## Table of longitudinal speed of sound, mean nearest-neighbour distance and Poisson's ratio for crystals that contain arsenic

This page collects longitudinal speed of sound, mean nearest-neighbour distance and Poisson's ratio for 16 crystals that contain arsenic. All values come from PBE calculations in the unnamed plane-wave code.

\begin{tabular}{lrrrr}
\hline
crystal & structure & longitudinal speed of sound (km/s) & mean nearest-neighbour distance (Å) & Poisson's ratio \\
\hline
FeAs2 & Pnnm & 6.25 & 2.361 & 0.1834 \\
Ga4SbAsP2 & R3m & 4.84 & 2.438 & 0.2471 \\
Ta4AsP3 & C2 & 5.58 & 2.542 & 0.2515 \\
Cd2Sn2AsP3 & C2 & 4.31 & 2.574 & 0.2862 \\
Ga2AsP & Cm & 5.32 & 2.411 & 0.2266 \\
GaIn3Sb2As2 & Fmm2 & 3.76 & 2.641 & 0.2706 \\
In3AsP2 & I-4m2 & 4.37 & 2.603 & 0.2771 \\
Ca2Be4As3P & Cm & 6.26 & 2.410 & 0.2218 \\
InAs & rock salt & 3.79 & 2.874 & 0.3206 \\
Pd2BiAs & P-6m2 & 3.46 & 2.717 & 0.4361 \\
Al2SbAs & P3m1 & 5.05 & 2.543 & 0.2582 \\
Al6Sb3As2P & Cm & 5.25 & 2.500 & 0.2543 \\
Al2Ga2As3P & Fmm2 & 5.52 & 2.428 & 0.2419 \\
Al5GaSb2As4 & Cm & 5.14 & 2.513 & 0.2499 \\
GaIn3As2P2 & Fmm2 & 4.45 & 2.503 & 0.2673 \\
Tl3AsSeS2 & Cm & 1.61 & 2.629 & 0.3409 \\
\hline
\end{tabular}

- Most crystals that have a larger mean nearest-neighbour distance also show a higher Poisson's ratio.
- Compare Ta4AsP3 with GaIn3As2P2: Ta4AsP3 has the larger mean nearest-neighbour distance, 2.542 Å against 2.503 Å, while its Poisson's ratio of 0.2515 is lower than the 0.2673 of GaIn3As2P2.
- At the top of the range for Poisson's ratio stands Pd2BiAs with 0.4361. At the bottom stands FeAs2 with 0.1834.